**Distance to the site's neighbours and density of states near the Fermi level for a set of point defects in crystals that contain tantalum**

Listed here are 8 point defects in crystals that contain tantalum together with their distance to the site's neighbours and density of states near the Fermi level, each calculated with PBE in VASP.

```
crystal,crystal structure,defect,mean distance to neighbours (Å),DOS within 0.4 eV of the Fermi level (states/eV per atom)
TaW,Cmmm,6.25% Mo,2.8022,0.7
Ta3Nb2C5,I4/mmm,20% B,2.2631,0.3
HfTa2C3,P-3m1,"W-doped, cell of 24 atoms",2.2480,0.3
TaC,rock salt,"W-doped, cell of 32 atoms",2.2290,0.3
TaVC2,R-3m,14.3% Hf,2.2394,0.4
Ta4C3,R3m,"P-doped, cell of 28 atoms",2.3725,0.3
TaCo6W,P-6m2,8.33% Ni,2.5541,0.8
TaNbVN3,P3m1,8.33% O,2.1960,0.2
```

Crystals with a larger distance to the site's neighbours tend to have a higher density of states near the Fermi level as well. The tendency does not hold for P-doped Ta4C3 and TaVC2 with 14.3% Hf. Although the distance to the site's neighbours of P-doped Ta4C3 is larger (2.3725 Å, compared with 2.2394 Å), its density of states near the Fermi level of 0.3 states/eV per atom is lower than the 0.4 states/eV per atom of TaVC2 with 14.3% Hf. For the 5 entries that contain carbon, the distance to the site's neighbours averages 2.2704 Å. The remaining entries average 2.5174 Å. The distance to the site's neighbours ranges from 2.1960 Å for TaNbVN3 with 8.33% O to 2.8022 Å for TaW with 6.25% Mo.